Calculated defect formation energy, outward shift of the neighbours and gap between filled and empty levels of point defects in crystals that contain aluminium

This table holds 9 point defects in crystals that contain aluminium. For each one it gives the defect formation energy, outward shift of the neighbours and gap between filled and empty levels, as calculated with r2SCAN in VASP.

| crystal | crystal structure | defect | defect formation energy (eV) | mean outward shift of neighbours (Å) | gap between filled and empty levels (eV) |
|---|---|---|---|---|---|
| Al2Ga2InN5 | R3m | In-on-Al antisite (site 2 of 2), cell of 30 atoms | 3.10 | 0.20 | 1.3 |
| Al8SbAs7 | Pm | Sb-on-As antisite (site 6 of 7), cell of 32 atoms | 1.02 | 0.14 | 1.6 |
| MgAlInO4 | Imma | In vacancy, cell of 27 atoms | 8.58 | 0.07 | 0.0 |
| Sc3AlN4 | R-3m | N vacancy (next to 6 Sc), cell of 31 atoms | 4.41 | 0.06 | 0.0 |
| Al2O3 | R-3 | O vacancy, cell of 39 atoms | 1.90 | -0.03 | 4.5 |
| Al3Ga2InN6 | Cm | N vacancy (site 1 of 6), cell of 23 atoms | 4.40 | -0.06 | 0.0 |
| Al2InSb3 | Cm | Al-on-In antisite (site 2 of 2), cell of 24 atoms | -0.02 | -0.11 | 1.2 |
| ScAl3Ga4N8 | Pm | N vacancy (site 1 of 8), cell of 31 atoms | 3.31 | -0.11 | 0.3 |
| Al2Ga6AsP7 | P3m1 | Ga vacancy (site 5 of 6), cell of 47 atoms | 4.70 | -0.16 | 0.0 |

The defect formation energy and the gap between filled and empty levels tend to move in opposite ways. A higher defect formation energy usually comes with a smaller gap between filled and empty levels. Compare the O vacancy in Al2O3 and the Al-on-In antisite in Al2InSb3: defect formation energy 1.90 eV and -0.02 eV, gap between filled and empty levels 4.5 eV and 1.2 eV. Here the crystal with the higher defect formation energy has the larger gap between filled and empty levels, against the trend.

All defects here carry no charge. The energies assume that atoms are exchanged with the pure elements.